### Formation energies of crystals of three elements

The following table gives calculated formation energies for 16 crystals of three elements. The calculations used PBEsol and were carried out in CP2K. The mean atomic mass in the table is not a calculated result. It follows directly from the formula.

```
crystal          structure  formation energy (eV/atom)  mean atomic mass (u)
LaNiPt4               Cmmm                      −0.654                162.99
NiCu4Ag3              Pmm2                       0.119                 79.56
MgHfO3                 R3c                      −3.288                 50.16
HfVB2               Pmc2_1                      −0.789                 62.76
NaClO4            P4_2/nmc                      −0.506                 20.41
Ti2NbN3             I4/mmm                      −1.700                 38.44
Ta6AlSb               Pm-3                      −0.082                154.31
TaSi2C3               P3m1                      −0.020                 45.53
Hf3TiN4             P4/mmm                      −2.066                 79.92
Na6PN                P-6m2                       0.036                 22.87
CaGeO3    cubic perovskite                      −2.218                 32.14
Sc6GaN7               R-3m                      −1.875                 31.25
Sr2LiPt                R3m                      −0.426                 94.32
In4SbAs3              P3m1                      −0.119                100.73
LiTi2Se4            spinel                      −1.128                 59.79
Pt8SiGe3              Pmm2                      −0.283                150.55
```

In this table, mean atomic mass and formation energy show no clear relation to each other. The formation energy spans a range from −3.288 eV/atom for MgHfO3 up to 0.119 eV/atom for NiCu4Ag3.